This table gives calculated mean nearest-neighbour distance and net spin moment per atom of 10 crystals that contain germanium. The calculations were done with rev-vdW-DF2 in VASP.

```
crystal,structure,mean nearest-neighbour distance (Å),net moment per atom (μB)
MnGe2Te4,R3m,2.7627,0.46
VGe2SbSe5,P3m1,2.6960,0.22
MnGeSeS,Pm,2.5699,1.21
MnGe,P2_13,2.4140,0.97
Mn2CoNiGe2,P-6m2,2.4138,0.95
Cr2Ge2O5,P-3m1,2.0565,0.53
CuGeSn2O4,Cm,2.0252,0.05
Mn3GeO4,Cm,2.0193,1.64
Mn2GePbO6,P4mm,1.9303,0.60
CuGeO3,Pmma,1.8111,0.19
```

The table shows no clear relation between mean nearest-neighbour distance and net spin moment per atom.